For 7 crystals of four elements, the electronic permittivity and effective hole mass below were computed with PBEsol using Quantum ESPRESSO.

```
crystal     structure  electronic relative permittivity  hole mass (mₑ)
KAlSiO4          P31c                               2.5           1.890
BaNa4S2Br2     P4/mmm                               3.3           1.401
CaLi2GeO4       I-42m                               3.4           2.302
LiGaSiO4         C2/m                               3.5           1.652
Na3CaYTe4       P-43m                               5.0           0.873
YScAl2N4         C2/m                               8.1           0.473
Au6AsPS6           R3                              11.4           0.899
```

Au6AsPS6 has the highest electronic permittivity in the table, 11.4, and KAlSiO4 the lowest, 2.5. Crystals with a higher electronic permittivity mostly have a smaller effective hole mass.

Compare CaLi2GeO4 and KAlSiO4: the electronic permittivity is 3.4 against 2.5, so higher for CaLi2GeO4, but the effective hole mass of CaLi2GeO4, 2.302 mₑ, is larger than the 1.890 mₑ of KAlSiO4. The 3 crystals that contain oxygen average 3.1 in electronic permittivity, the others 7.0.

Some of these crystals exist only on paper, and calculations like these do not show which of them can be made.